The table below lists the effective electron mass and density of 10 crystals that contain sodium, as I calculated them with LDA in Quantum ESPRESSO.

| crystal | electron mass (mₑ) | density (g/cm³) |
|---|---|---|
| NaLiTa2O6 (R3) | 2.422 | 7.4 |
| NaInS2 (R-3m) | 0.386 | 4.2 |
| NaInSe2 (R-3m) | 0.321 | 5.4 |
| NaICl2 (R-3m) | 0.714 | 3.4 |
| Na6Cr2BrClO8 (P4mm) | 2.371 | 3.0 |
| Ba3NaBiO6 (R-3c) | 0.531 | 6.8 |
| NaSbO3 (R3c) | 0.504 | 5.7 |
| NaBrF (I4/mmm) | 0.585 | 3.8 |
| Na4SeSO8 (F222) | 0.650 | 3.1 |
| NaLiZn3Te4 (P-43m) | 0.098 | 5.0 |

Of the crystals listed, NaLiTa2O6 has the highest density (7.4 g/cm³) and Na6Cr2BrClO8 the lowest density (3.0 g/cm³). The density and the effective electron mass do not appear to be related in any clear way here.